**Elastic constant C11 and longitudinal speed of sound of crystals of two elements**

For 14 crystals of two elements, the elastic constant C11 and longitudinal speed of sound given here were computed with PBE+D3(BJ), using Quantum ESPRESSO 7.5.

<table>
<tr><th>crystal</th><th>structure</th><th>C11 (GPa)</th><th>longitudinal speed of sound (km/s)</th></tr>
<tr><td>InN</td><td>wurtzite</td><td>206</td><td>5.39</td></tr>
<tr><td>AlN</td><td>wurtzite</td><td>385</td><td>10.57</td></tr>
<tr><td>BaCl2</td><td>fluorite</td><td>54</td><td>3.68</td></tr>
<tr><td>InP</td><td>zinc blende</td><td>92</td><td>4.75</td></tr>
<tr><td>LuS</td><td>rock salt</td><td>298</td><td>4.44</td></tr>
<tr><td>InN</td><td>zinc blende</td><td>165</td><td>5.38</td></tr>
<tr><td>LaS</td><td>rock salt</td><td>220</td><td>5.01</td></tr>
<tr><td>ZnO</td><td>zinc blende</td><td>162</td><td>5.80</td></tr>
<tr><td>SrCl2</td><td>fluorite</td><td>72</td><td>4.24</td></tr>
<tr><td>P2Se3</td><td>R-3m</td><td>141</td><td>4.32</td></tr>
<tr><td>BaCl2</td><td>P-62m</td><td>57</td><td>3.76</td></tr>
<tr><td>InAs</td><td>zinc blende</td><td>76</td><td>4.00</td></tr>
<tr><td>ZnO</td><td>wurtzite</td><td>192</td><td>5.81</td></tr>
<tr><td>CaCl2</td><td>fluorite</td><td>95</td><td>4.99</td></tr>
</table>

Sorting the table by longitudinal speed of sound shows the elastic constant C11 changing in the same direction in most cases, if not in all. Not every pair follows it, however. For ZnO (zinc blende) the longitudinal speed of sound is 5.80 km/s and for LuS it is 4.44 km/s, so ZnO (zinc blende) has the higher longitudinal speed of sound, but its elastic constant C11 of 162 GPa is lower than the 298 GPa found for LuS.

At 10.57 km/s, the longitudinal speed of sound of AlN is the highest listed, whereas that of BaCl2 (fluorite), at 3.68 km/s, is the lowest. For InN (zinc blende) 5.38 km/s, InP 4.75 km/s, InAs 4.00 km/s, the longitudinal speed of sound drops at every step as the changing element moves further down its group.